This table gives calculated values of the formation energy, lattice parameter a, band gap and density for 6 crystals of space group P-4m2. The calculations used PBE+rVV10L as implemented in VASP.

| crystal | formation energy (eV/atom) | a (Å) | band gap (eV) | density (g/cm³) |
|---|---|---|---|---|
| Li2MnCoP2 | -0.67 | 3.69 | 0.00 | 3.9 |
| ZnGeAs2 | -0.11 | 4.03 | 0.00 | 5.2 |
| HfNbO4 | -2.94 | 3.58 | 0.00 | 8.5 |
| KMgScN2 | -0.84 | 3.92 | 1.43 | 2.4 |
| HfSnO4 | -2.62 | 3.58 | 1.78 | 8.7 |
| ZrHfO4 | -3.55 | 3.60 | 4.24 | 8.2 |

Of the crystals listed, 3 contain oxygen. Their mean lattice parameter a is 3.59 Å, while that of the others is 3.88 Å. As a rule, a higher density goes with a smaller lattice parameter a, though the pattern is not strict. The trend does not hold everywhere. Compared with Li2MnCoP2, ZnGeAs2 has a higher density (5.2 g/cm³ against 3.9 g/cm³), but its lattice parameter a is larger (4.03 Å against 3.69 Å).